The table lists the band gap and effective electron mass of 16 crystals that contain potassium, as calculated with mBJ in VASP. All crystal structures had first been relaxed with PBEsol before the values were calculated. The column of mean atomic masses is taken from the formulas and does not stem from the calculations.

| crystal | structure | band gap (eV) | electron mass (mₑ) | mean atomic mass (u) |
|---|---|---|---|---|
| K2Ag2TeSe | P4mm | 1.958 | 0.287 | 83.4 |
| KCdP | P4/nmm | 1.849 | 0.325 | 60.8 |
| KSn2BiO6 | P4/mmm | 3.024 | 0.399 | 58.1 |
| K4AgAuSbAs | Cm | 1.831 | 0.446 | 82.2 |
| KMgH3 | cubic perovskite | 4.894 | 0.454 | 13.3 |
| K2S | antifluorite | 5.115 | 0.501 | 36.8 |
| CsKMg2F6 | Fm-3m | 10.141 | 0.551 | 33.5 |
| KHf2BiO6 | P4/mmm | 3.280 | 0.611 | 70.1 |
| KNaMgF4 | I4mm | 10.718 | 0.654 | 23.2 |
| K2PtS2 | Immm | 1.981 | 0.857 | 67.5 |
| KLaTi2O6 | Amm2 | 2.914 | 0.882 | 37.0 |
| KTi2BiO6 | P4/mmm | 2.857 | 0.922 | 44.0 |
| K3LiGe4 | Pnma | 1.849 | 0.986 | 51.8 |
| K3Ca2Cl7 | I4/mmm | 6.708 | 1.021 | 37.1 |
| KNaI2O8 | R-3m | 4.978 | 1.032 | 37.0 |
| KLiTaNbO6 | R3 | 3.700 | 1.756 | 41.6 |

Of all entries, the band gap is largest for KNaMgF4 (10.718 eV) and smallest for K4AgAuSbAs (1.831 eV). Where the band gap is larger, the mean atomic mass is, as a rule, lower. Against this trend, the mean atomic mass of KHf2BiO6 (70.1 u) is higher than that of K3LiGe4 (51.8 u), even though the band gap of KHf2BiO6 (3.280 eV) is larger than that of K3LiGe4 (1.849 eV). Also inconsistent with the tendency are the values for K3Ca2Cl7 and KMgH3. The mean atomic mass of K3Ca2Cl7 is higher (37.1 u against 13.3 u), even though K3Ca2Cl7 has the larger band gap (6.708 eV against 4.894 eV). Although K4AgAuSbAs and K3LiGe4 have almost equal band gaps, 1.831 eV and 1.849 eV, their mean atomic masses are clearly different, at 82.2 u and 51.8 u.